Table of outward shift of the neighbours and maximum shift of a host atom, point defects in crystals that contain titanium

For 7 point defects in crystals that contain titanium, the outward shift of the neighbours and maximum shift of a host atom were calculated with PET-OMat-S in UPET. The values are given below.

```
crystal     crystal structure                                             defect  mean outward shift of neighbours (Å)  max. shift of a host atom (Å)
TiTaNb2C2                P3m1                Nb-on-Ta antisite, cell of 24 atoms                                  0.01                          0.013
Ti2Zn                  I4/mmm                       Ti vacancy, cell of 26 atoms                                 -0.06                          0.250
TiAl2                    Cmmm         Al vacancy (site 3 of 3), cell of 35 atoms                                 -0.01                          0.060
Ti4CrFe2Ni                R3m                Cr-on-Ni antisite, cell of 32 atoms                                 -0.01                          0.032
TiSi5C6                  P3m1   Si-on-C antisite (site 4 of 6), cell of 48 atoms                                  0.25                          0.285
ZrHf2TiSi4                 Pm         Si vacancy (site 1 of 4), cell of 31 atoms                                 -0.01                          0.110
Ti4AlInC2               P-6m2  Al-on-Ti antisite (site 1 of 2), cell of 32 atoms                                  0.01                          0.019
```

The maximum shift of a host atom of the Si-on-C antisite in TiSi5C6, 0.285 Å, is the largest maximum shift of a host atom in the table. At the other end stands the Nb-on-Ta antisite in TiTaNb2C2 with 0.013 Å. Sorting by the outward shift of the neighbours gives no clear ordering of the maximum shift of a host atom.